Below are calculated values of minimum direct gaps for 7 crystals of three elements. The calculations used PBE0+D4 in the unnamed code. The geometries used here come from an earlier relaxation with PBEsol. The mean atomic mass needs no calculation. The formula fixes it.

```
crystal   structure  minimum direct gap (eV)  mean atomic mass (u)
GaInSb2         R3m                      0.8                 107.0
In5As2P3       Imm2                      1.6                  81.7
Ga3AlAs4      P-4m2                      2.2                  67.0
Al5As2P3       Imm2                      2.7                  37.8
Ga5As2P3       Imm2                      2.8                  59.1
Ca5CdO6          Cm                      4.7                  34.1
Mg3Zn2O5       R-3m                      5.0                  28.4
```

The minimum direct gap is largest for Mg3Zn2O5, with 5.0 eV. It is smallest for GaInSb2, with 0.8 eV. Crystals with a higher mean atomic mass mostly have a smaller minimum direct gap. The tendency has exceptions. Ga5As2P3 has a higher mean atomic mass than Al5As2P3, at 59.1 u against 37.8 u. Yet its minimum direct gap is larger, at 2.8 eV against 2.7 eV. Along Al5As2P3 2.7 eV, Ga5As2P3 2.8 eV, In5As2P3 1.6 eV, only one element changes, each time to the next one down its group. The minimum direct gap goes up at some steps and down at others. The mean minimum direct gap is 1.9 eV for the 3 crystals that contain gallium. It is 3.5 eV for the remaining ones.